Using r2SCAN in GPAW, we computed the band gaps of 8 crystals with the wurtzite structure. The table summarizes what came out. A note on structures. These were relaxed with PBE before the calculations here. The mean atomic mass is not a calculated result. It follows directly from the formula.

| crystal | mean atomic mass (u) | band gap (eV) |
|---|---|---|
| AlSb | 74.37 | 1.33 |
| AlAs | 50.95 | 2.14 |
| ZnS | 48.72 | 2.64 |
| GaN | 41.87 | 2.27 |
| ZnO | 40.69 | 1.16 |
| AlP | 28.98 | 2.32 |
| AlN | 20.49 | 4.74 |
| BeO | 12.51 | 8.32 |

A rough rule holds in this set. A higher mean atomic mass tends to come with a smaller band gap. Treat it as a tendency only. The trend does not hold for every pair. Compare AlAs with ZnO. The mean atomic mass of AlAs is 50.95 u, that of ZnO is 40.69 u. But the band gap of AlAs is larger, at 2.14 eV against 1.16 eV. Here is a simple series: AlN 4.74 eV, AlP 2.32 eV, AlAs 2.14 eV, AlSb 1.33 eV. Going down the group, the band gap decreases every time.